The outward shift of the neighbours, maximum shift of a host atom and defect formation energy of 11 point defects in crystals that contain arsenic are listed in the table below. All values were calculated with SevenNet-0+D3(BJ) in SevenNet 0.13.0.

| crystal | crystal structure | defect | mean outward shift of neighbours (Å) | max. shift of a host atom (Å) | defect formation energy (eV) |
|---|---|---|---|---|---|
| ZnGeAs2 | I-42d | Ge vacancy, cell of 31 atoms | −0.489 | 0.50 | 1.84 |
| GaInAsP | R3m | P vacancy, cell of 27 atoms | −0.444 | 0.49 | 1.55 |
| InAs | zinc blende | In vacancy, cell of 31 atoms | −0.393 | 0.39 | 1.61 |
| AlIn2SbAs2 | P3m1 | In vacancy (next to 4 As), cell of 23 atoms | −0.362 | 0.37 | 1.88 |
| Ga3SbAs2 | P3m1 | Ga vacancy (site 2 of 6), cell of 35 atoms | −0.357 | 0.37 | 0.90 |
| Al5As3P2 | R3m | P vacancy (site 1 of 2), cell of 39 atoms | −0.326 | 0.81 | 3.74 |
| Ga5InAs6 | Cm | Ga vacancy (site 4 of 5), cell of 23 atoms | −0.295 | 0.36 | 1.99 |
| Al3In3As5P | Pmm2 | As-on-In antisite (site 2 of 3), cell of 24 atoms | −0.102 | 0.14 | 1.02 |
| Al5GaAs3P3 | P3m1 | P-on-As antisite (site 2 of 3), cell of 48 atoms | −0.066 | 0.09 | −0.26 |
| AlGa2In2As5 | R3m | In-on-As antisite (site 2 of 5), cell of 30 atoms | 0.101 | 0.33 | 1.37 |
| In6As5P | Cm | In-on-As antisite (site 4 of 5), cell of 36 atoms | 0.103 | 0.13 | 1.33 |

In most cases, the maximum shift of a host atom is larger where the defect formation energy is higher. An exception to this tendency is provided by the Ga vacancy in Ga5InAs6 and the P vacancy in GaInAsP: the Ga vacancy in Ga5InAs6 has the higher defect formation energy of the two (1.99 eV against 1.55 eV), yet its maximum shift of a host atom (0.36 Å) is smaller than that of the P vacancy in GaInAsP (0.49 Å). The In-on-As antisite in AlGa2In2As5 and the Ga vacancy in Ga3SbAs2 likewise run counter to the trend, since for the In-on-As antisite in AlGa2In2As5 a higher defect formation energy (1.37 eV versus 0.90 eV) is accompanied by a smaller maximum shift of a host atom (0.33 Å versus 0.37 Å). Values of the defect formation energy range from −0.26 eV for the P-on-As antisite in Al5GaAs3P3 to 3.74 eV for the P vacancy in Al5As3P2. The energies reported are those of neutral defects, for which atoms are exchanged with the pure elements.